The table contains 12 crystals of three elements. For each crystal it shows the formation energy and volume per atom, calculated with PBE in VASP 6.6.1.

| crystal | structure | formation energy (eV/atom) | volume per atom (Å³) |
|---|---|---|---|
| In6Sb5As | Cm | −0.13 | 35.3 |
| Ba2MnGe3 | Fddd | −0.37 | 28.0 |
| K8Sb5P | Cm | −0.41 | 39.7 |
| Li2CeAs2 | P-3m1 | −0.99 | 21.7 |
| TiVSi2 | Pmm2 | −0.41 | 13.8 |
| TaAgO3 | Cmcm | −1.93 | 17.8 |
| Cs6Cr2O5 | Cm | −1.26 | 27.2 |
| YGe2Pb2 | P-3m1 | −0.27 | 29.0 |
| Ba2AlNi2 | Fdd2 | −0.10 | 25.0 |
| Zn4CuRe3 | Im-3m | 0.46 | 14.0 |
| Cu2BrF | Pmmn | −0.48 | 15.7 |
| DyNi4P12 | Im-3 | −0.37 | 14.5 |

For these crystals, the volume per atom and the formation energy are not related in any obvious way. Of all crystals in the table, K8Sb5P has the largest volume per atom and TiVSi2 the smallest.